Table of volume per atom and density: crystals that contain silicon

Logged here are 8 crystals that contain silicon with their volume per atom and density, computed at the PBE level using the unnamed code. No calculation was needed for the mean atomic mass, which is fixed by the formula.

```
crystal             mean atomic mass (u)  volume per atom (Å³)  density (g/cm³)
Hg2Si (I4/mmm)                    143.09                  22.4             10.6
Si3Bi2Te2 (I4/mmm)                108.20                  29.2              6.1
Si3Sb2Te (Cmmm)                    75.90                  25.1              5.0
Mo3Si4 (I-43d)                     57.17                  14.7              6.4
BaSi3 (Cu3Au type)                 55.40                  22.6              4.1
Zr2Si3 (P-4m2)                     53.34                  18.3              4.8
Si2Ge (P6/mmm)                     42.93                  16.3              4.4
Zn2Si3N3 (P-4m2)                   32.13                  12.2              4.4
```

Where the mean atomic mass is higher, the volume per atom is mostly larger as well, though not in every case. Hg2Si goes against this: its mean atomic mass is higher than that of Si3Sb2Te (143.09 u against 75.90 u), yet its volume per atom is smaller (22.4 Å³ against 25.1 Å³). The largest volume per atom in the table belongs to Si3Bi2Te2 (29.2 Å³), and the smallest to Zn2Si3N3 (12.2 Å³).